# Volumes per atom of crystals that contain chromium

For 15 crystals that contain chromium, the volumes per atom were obtained from PBE calculations carried out with VASP, and the results are collected in the following table. Unlike the other columns, the mean atomic mass is determined by the formula alone and was not calculated.

```
crystal         structure  volume per atom (Å³)  mean atomic mass (u)
CrN2                 Pnnm                  8.36                  26.7
CrO2             fluorite                  8.71                  28.0
Cr3B4               Im-3m                  9.10                  28.5
Cr3N               P4/mmm                 10.93                  42.5
Cr2W               P6/mmm                 13.57                  95.9
CrF             CsCl type                 13.71                  35.5
CrNCl               P-6m2                 13.99                  33.8
Cr3As2               P3m1                 14.33                  61.2
CrIn2N2              Pmm2                 17.80                  61.9
MgCr            CsCl type                 18.36                  38.2
Ta2Cr         cubic Laves                 18.66                 138.0
Sc3Cr               Fm-3m                 19.89                  46.7
CrAu3P              Pm-3m                 21.09                 134.8
CsCrBr3  cubic perovskite                 30.89                  84.9
BaCr            CsCl type                 36.33                  94.7
```

The volume per atom is largest for BaCr, with 36.33 Å³, and smallest for CrN2, with 8.36 Å³. As a rule, those crystals whose volume per atom is larger also have a mean atomic mass that is higher. Not every pair follows the trend. MgCr, whose volume per atom is larger than that of Cr2W (18.36 Å³ versus 13.57 Å³), has a mean atomic mass of 38.2 u, which is lower than the 95.9 u found for Cr2W. Cr2W and CrF have nearly the same volume per atom, 13.57 Å³ and 13.71 Å³, yet their mean atomic masses differ clearly, at 95.9 u and 35.5 u.

Because PBE generally overestimates volumes slightly, the resulting densities are usually a little too low.